### Computed band gap and mean nearest-neighbour distance of crystals of 5 elements

I calculated the band gap and mean nearest-neighbour distance of 13 crystals of 5 elements with r2SCAN, using VASP 6.6.1, and collected the results in the following table.

```
crystal        structure  band gap (eV)  mean nearest-neighbour distance (Å)
BaNaHfNbO6         F-43m            2.9                                 2.18
Zr3Si4SnS2O14         Pm            2.3                                 1.74
Ba2SrCaTi4O12       I4mm            2.2                                 2.08
MgSiGeSnN4            Pm            1.3                                 1.86
Mg2ZnCd2HgO6          Cm            0.6                                 2.02
Al2GaInTe3Se        Immm            0.0                                 2.84
GeSnBi2Sb2Te8       C2/m            0.0                                 2.99
NiPd3Pt2Si2Ge         Pm            0.0                                 2.41
Ta2WMo3C3N3         P31m            0.0                                 2.17
In2CdSnAs3P           P1            0.0                                 2.58
Hg2GeSnAs3P           P1            0.0                                 2.46
Ni2PdPtSi3Ge          Pm            0.0                                 2.34
Ag2HgSnTe2S2        Fmm2            0.0                                 2.58
```

When the crystals were compared, those with a larger mean nearest-neighbour distance mostly had a smaller band gap. The trend was broken by BaNaHfNbO6 and MgSiGeSnN4: although the mean nearest-neighbour distance of BaNaHfNbO6 (2.18 Å) was larger than that of MgSiGeSnN4 (1.86 Å), its band gap (2.9 eV) was larger than that of MgSiGeSnN4 (1.3 eV).